Data on crystals that contain oxygen: band gaps

Calculated with PBEsol in Quantum ESPRESSO, the band gaps of 7 crystals that contain oxygen are set out below. The geometries were taken from an earlier relaxation with LDA. Mean atomic masses are taken from the formulae and do not come from the calculations.

| crystal | band gap (eV) | mean atomic mass (u) |
|---|---|---|
| CrPdSeO (Cm) | 0.000 | 63 |
| Sr2NbWO6 (P4/m) | 0.000 | 55 |
| Sr2NbPbO6 (P4/mmm) | 0.000 | 57 |
| TaNO (P2_1/c) | 1.869 | 70 |
| GeO2 (rutile) | 1.896 | 35 |
| NaLaZr2O6 (Cm) | 3.381 | 44 |
| MgO (P4_2/mnm) | 3.536 | 20 |

On the whole, a higher mean atomic mass goes with a smaller band gap. One departure from the tendency involves TaNO and Sr2NbWO6. Although TaNO has the higher mean atomic mass of the two, at 70 u against 55 u, its band gap of 1.869 eV is larger than the 0.000 eV of Sr2NbWO6.